This table holds calculated values of elastic constant C44 and shear modulus for 10 crystals that contain hydrogen. The calculations used PET-OMat-S and were run in UPET. The mean atomic mass is not a result of the calculations. It follows directly from the formula. Calculations of this kind do not show whether all of these crystals can be made. Some exist only on paper.

```
crystal             C44 (GPa)  shear modulus (GPa)  mean atomic mass (u)
BaLiTiH6 (F-43m)        20.87                   16                  22.0
SrTiCuH6 (F-43m)        30.10                   22                  22.8
GaH3 (Fd-3m)            30.63                   26                  18.2
SrLi2PbH6 (P4/mmm)      31.55                   34                  31.5
CaGa2H2 (P-3m1)         31.78                   31                  36.3
AlH3 (Fd-3m)            36.06                   32                   7.5
K2MgZnH6 (Fm-3m)        41.87                   30                  17.4
LaHS (P4/nmm)           45.45                   43                  57.3
ScH2 (fluorite)         66.80                   48                  15.7
NbH2 (fluorite)         86.12                   74                  31.6
```

Of all entries, NbH2 has the highest shear modulus, 74 GPa, and BaLiTiH6 the lowest, 16 GPa. As the shear modulus grows, the elastic constant C44 tends to grow with it, though not in every case. Compare SrLi2PbH6 and K2MgZnH6: the shear modulus is 34 GPa for SrLi2PbH6 and 30 GPa for K2MgZnH6, while the elastic constant C44 is 31.55 GPa and 41.87 GPa. Against the tendency, the elastic constant C44 of SrLi2PbH6 is lower.